The table lists the volume per atom, bulk modulus and shear modulus of 14 crystals that contain bromine, all calculated with PET-OMAD-S in UPET 0.3.1.

\begin{tabular}{lrrrr}
\hline
crystal & structure & volume per atom (Å³) & bulk modulus (GPa) & shear modulus (GPa) \\
\hline
Cs2Au2Br3Cl3 & Fmm2 & 30.94 & 14.7 & 6.53 \\
Cs2Cu2Br3Cl3 & Fmm2 & 27.63 & 15.9 & 9.06 \\
CsSnI2Br & P4/mmm & 43.19 & 17.9 & 7.50 \\
Cs2Ag2Br3Cl3 & Fmm2 & 29.14 & 19.4 & 9.69 \\
PbBr2 & Pnma & 29.98 & 19.9 & 6.06 \\
Rb2IBrO6 & R3m & 18.12 & 20.4 & 13.99 \\
NaBr & rock salt & 26.11 & 20.7 & 12.31 \\
Tl2BrCl & Fd-3m & 33.36 & 21.8 & 7.03 \\
Li4I3Br & Pm-3m & 24.34 & 22.9 & 15.48 \\
Zn6P3I2Br & P31m & 24.55 & 31.0 & 12.90 \\
Ca2AsBr & R-3m & 27.35 & 31.3 & 20.10 \\
Mg2BrCl3 & P-6m2 & 26.42 & 35.9 & 8.77 \\
Sn2SbBr & P-6m2 & 30.84 & 36.6 & 10.02 \\
Ca6As2Br3Cl3 & P4mm & 27.50 & 39.1 & 25.45 \\
\hline
\end{tabular}

The highest shear modulus in the table belongs to Ca6As2Br3Cl3 (25.45 GPa), the lowest to PbBr2 (6.06 GPa). The shear modulus and the volume per atom tend to move in opposite directions: crystals with a higher shear modulus mostly show a smaller volume per atom.

An exception is Ca6As2Br3Cl3 against Zn6P3I2Br: Ca6As2Br3Cl3 has the higher shear modulus of the two (25.45 GPa against 12.90 GPa), yet its volume per atom of 27.50 Å³ is larger than that of Zn6P3I2Br (24.55 Å³). Likewise, CsSnI2Br has a higher shear modulus than PbBr2 (7.50 GPa and 6.06 GPa, respectively), but the volume per atom of CsSnI2Br is larger, at 43.19 Å³ against 29.98 Å³.